The table reports band gaps for 7 crystals of four elements. These values were not measured but calculated, with HSE06@PBE in GPAW. The calculations were carried out on structures that had already been relaxed with PBE+D3(BJ). Unlike the other quantities, the mean atomic mass was not calculated but derived from the formula.

```
crystal      structure  mean atomic mass (u)  band gap (eV)
LaAgTeSe           R3m                 113.3          2.452
Ga3In5Se6S2       P3m1                  82.6          1.161
Al4Te2SeS           P3                  59.3          1.479
Bi2Sb2Se3S3        R3m                  99.5          0.691
Li2Mo6P3Cl3         Pm                  56.3          0.240
NaBH8O7            P-1                   9.1          6.307
SiGe5AsP5           Cm                  51.8          0.733
```

For the crystals considered here, mean atomic mass and band gap vary largely independently of each other. The band gap is largest for NaBH8O7 (6.307 eV) and smallest for Li2Mo6P3Cl3 (0.240 eV).